The table lists the calculated Fermi velocity and density of states near the Fermi level of 9 crystals of two elements, obtained with PW91 in Elk. The calculations use structures relaxed earlier with PBE. The mean atomic mass follows directly from the composition and is not a result of the calculations.

```
crystal,structure,mean Fermi velocity (×10⁵ m/s),DOS within 0.2 eV of the Fermi level (states/eV per atom),mean atomic mass (u)
ZnPt,P4/mmm,11.024,0.227,130.23
AlAg,R-3m,10.261,0.338,67.43
NiSi,NiAs type,6.970,0.442,43.39
WN,WC type,6.962,0.521,98.92
Mo2N,R-3m,3.970,0.586,68.64
TaAs,wurtzite,2.396,0.752,127.94
NiRu,R-3m,3.467,1.409,79.88
TiTa,WC type,3.054,1.537,114.41
TiTa,R-3m,4.031,1.557,114.41
```

Of the crystals listed, TiTa (R-3m) has the highest density of states near the Fermi level (1.557 states/eV per atom) and ZnPt the lowest density of states near the Fermi level (0.227 states/eV per atom). Fermi velocity and density of states near the Fermi level tend to move in opposite directions, a higher Fermi velocity mostly going with a lower density of states near the Fermi level. TiTa (R-3m) departs from this: its Fermi velocity is higher than that of TaAs (4.031 ×10⁵ m/s against 2.396 ×10⁵ m/s), yet its density of states near the Fermi level is higher (1.557 states/eV per atom against 0.752 states/eV per atom). The Fermi velocity of Mo2N (3.970 ×10⁵ m/s) is close to that of TiTa (R-3m) (4.031 ×10⁵ m/s), while the density of states near the Fermi level is 0.586 states/eV per atom and 1.557 states/eV per atom respectively. The 3 crystals that contain tantalum have a mean density of states near the Fermi level of 1.282 states/eV per atom, the others one of 0.587 states/eV per atom.